For 7 crystals of space group Imma that contain selenium, we calculated the formation energy, lattice parameter b and lattice parameter a. The calculations used PBE and were carried out in CP2K. A calculation does not prove that a crystal can be made. Some of the crystals here exist only on paper.

| crystal | formation energy (eV/atom) | b (Å) | a (Å) |
|---|---|---|---|
| TiSnSe4 | -0.686 | 7.964 | 7.1844 |
| KTeSeO6 | -0.710 | 7.396 | 7.1486 |
| TiMoSe4 | -0.716 | 7.358 | 6.9665 |
| CsTeSeO6 | -0.719 | 7.474 | 7.2202 |
| RbTeSeO6 | -0.719 | 7.425 | 7.1744 |
| ZrTiSe4 | -1.250 | 7.642 | 7.3417 |
| HfTiSe4 | -1.261 | 7.571 | 7.3277 |

Look down the table, and a pattern appears. A larger lattice parameter b generally goes with a larger lattice parameter a. TiSnSe4 and HfTiSe4 break the pattern. The lattice parameter b of TiSnSe4, 7.964 Å, is larger than the 7.571 Å of HfTiSe4. Even so, its lattice parameter a is smaller: 7.1844 Å against 7.3277 Å.